**Calculated maximum zone-centre phonon frequency without LO shift, volume per atom and minimum optical phonon frequency of crystals that contain tantalum**

Listed are 7 crystals that contain tantalum together with their maximum zone-centre phonon frequency without LO shift, volume per atom and minimum optical phonon frequency. The values were calculated in UPET 0.3.1 with PET-OMat-S. Unlike the other columns, the mean atomic mass is obtained from the formula alone and not from the calculations.

```
crystal      structure  max. phonon at Γ, no LO shift (cm⁻¹)  volume per atom (Å³)  mean atomic mass (u)  min. optical phonon at Γ (cm⁻¹)
Ta2Nb            P-3m1                                   162                  18.3                 151.6                            84.72
TaNb3Bi2As2         Cm                                   268                  20.6                 128.4                            76.10
TiTaRhRu          P4mm                                   277                  15.4                 108.2                            93.24
Ta3VN2            P3m1                                   565                  12.8                 103.6                            47.80
ScTaPd2Ge2         R3m                                   239                  18.8                  97.3                            73.44
TaFeSn2O6       P4/mmm                                   708                  13.0                  57.0                          -164.77
TaVMoO8             Cm                                   917                  13.8                  41.4                          -205.66
```

At the upper end of the volume per atom values stands TaNb3Bi2As2, with 20.6 Å³. At the lower end stands Ta3VN2, with 12.8 Å³. In general, a larger volume per atom goes together with a lower maximum zone-centre phonon frequency without LO shift in this set, although the relation is not strict. An exception is TaNb3Bi2As2 compared with Ta2Nb: its volume per atom is larger, 20.6 Å³ against 18.3 Å³, yet its maximum zone-centre phonon frequency without LO shift, 268 cm⁻¹, is higher than the 162 cm⁻¹ of Ta2Nb. In the table below, a negative frequency denotes an imaginary mode. Its presence indicates that the structure is not stable in this form.